### Results for crystals that contain nitrogen: band gap, effective hole mass and effective electron mass

Values of band gap, effective hole mass and effective electron mass for 7 crystals that contain nitrogen are given below. They were calculated with CP2K at the LDA level. The crystal structures were relaxed beforehand with PBEsol. Mean atomic mass comes from the chemical formula, not from the calculations.

<table>
<tr><th>crystal</th><th>band gap (eV)</th><th>mean atomic mass (u)</th><th>hole mass (mₑ)</th><th>electron mass (mₑ)</th></tr>
<tr><td>InAlN2 (R3m)</td><td>0.9</td><td>42</td><td>0.4</td><td>0.141</td></tr>
<tr><td>YAlIn2N4 (P3m1)</td><td>0.8</td><td>50</td><td>0.7</td><td>0.147</td></tr>
<tr><td>Al3InN4 (Pm)</td><td>2.2</td><td>31</td><td>0.7</td><td>0.260</td></tr>
<tr><td>YAl4N5 (I4/m)</td><td>2.3</td><td>27</td><td>0.5</td><td>0.383</td></tr>
<tr><td>Sc6AlInN8 (P-42m)</td><td>2.1</td><td>33</td><td>2.9</td><td>0.384</td></tr>
<tr><td>YSc2InN4 (R3m)</td><td>0.6</td><td>44</td><td>0.4</td><td>0.397</td></tr>
<tr><td>ScIn2B3N6 (P31m)</td><td>1.7</td><td>33</td><td>1.5</td><td>0.534</td></tr>
</table>

Where the mean atomic mass is higher, the band gap is mostly smaller. An exception: YAlIn2N4 has a higher mean atomic mass than YSc2InN4 (50 u against 44 u), yet its band gap of 0.8 eV is larger than the 0.6 eV of YSc2InN4. For YAl4N5 the band gap is 2.3 eV, the largest value here. For YSc2InN4 it is 0.6 eV, the smallest value.

With LDA, the calculated band gaps are usually below the measured ones.